Mean nearest-neighbour distance and density of elemental crystals

Using VASP with r2SCAN, we computed the mean nearest-neighbour distance and density of 10 elemental crystals. The table summarizes the results.

| crystal | structure | mean nearest-neighbour distance (Å) | density (g/cm³) |
|---|---|---|---|
| Mn | hcp | 2.45 | 8.8 |
| Ag | R-3m | 2.90 | 10.3 |
| Sr | fcc | 4.31 | 2.6 |
| Rb | bcc | 4.98 | 1.5 |
| K | bcc | 4.63 | 0.8 |
| Ru | bcc | 2.63 | 12.0 |
| Ga | I-43d | 2.80 | 6.5 |
| In | P6_3/mmc | 3.33 | 7.2 |
| Se | Pm-3m | 2.81 | 5.9 |
| Sb | Cmmm | 3.09 | 6.9 |

Across the table, mean nearest-neighbour distance and density mostly move in opposite directions, a larger mean nearest-neighbour distance usually meaning a lower density. Compare In and Se: In has the larger mean nearest-neighbour distance, 3.33 Å against 2.81 Å, yet its density of 7.2 g/cm³ is higher than the 5.9 g/cm³ found for Se. Of all entries, Rb has the largest mean nearest-neighbour distance, at 4.98 Å, and Mn the smallest, at 2.45 Å.